We calculate the mean nearest-neighbour distance, density and formation energy of 9 crystals that contain selenium with PBE, using VASP, and collect the results in the table below.

| crystal | mean nearest-neighbour distance (Å) | density (g/cm³) | formation energy (eV/atom) |
|---|---|---|---|
| Zn3Cd3Se2S4 (P3m1) | 2.45 | 4.685 | -0.662 |
| Ta2MoSe8 (Cmmm) | 2.47 | 5.500 | -0.228 |
| ZnCd3Se2S2 (Pm) | 2.51 | 4.932 | -0.627 |
| FeSe (NiAs type) | 2.53 | 7.032 | -0.087 |
| NaLaTi2Se6 (Amm2) | 2.55 | 4.709 | -1.159 |
| Zn4Te2SeS (P4mm) | 2.58 | 5.795 | -0.282 |
| BaSrCrBiSe6 (F-43m) | 2.75 | 5.458 | -0.762 |
| Sn6TeSe2S3 (P4/mmm) | 2.98 | 5.522 | -0.351 |
| ZnSn2Te2Se (P-3m1) | 2.98 | 6.275 | -0.283 |

Of all entries, FeSe shows the highest formation energy (-0.087 eV/atom) and NaLaTi2Se6 the lowest (-1.159 eV/atom). You can see a tendency for the density to be higher where the formation energy is higher. Ta2MoSe8 and ZnSn2Te2Se go against the tendency. The formation energy of Ta2MoSe8 is higher (-0.228 eV/atom, compared with -0.283 eV/atom), and still its density is lower: 5.500 g/cm³ compared with 6.275 g/cm³.